In the table, 7 crystals with the cubic perovskite structure appear with their band gap and effective electron mass. Each value was calculated with r2SCAN in VASP. Before these calculations, the crystal structures had been relaxed with PBE.

```
crystal  band gap (eV)  electron mass (mₑ)
CaTiO3             2.3                0.60
CaHfO3             4.2                0.52
BaZrO3             3.6                0.51
CaSnO3             2.1                0.23
CaZrO3             3.8                0.53
BaTiO3             2.1                0.63
YAlO3              3.4                0.48
```

With only one element exchanged for its heavier group partner at each step, the band gap went up every time: CaTiO3 2.3 eV, CaZrO3 3.8 eV, CaHfO3 4.2 eV. Comparing the columns for band gap and effective electron mass revealed no clear tendency in either direction.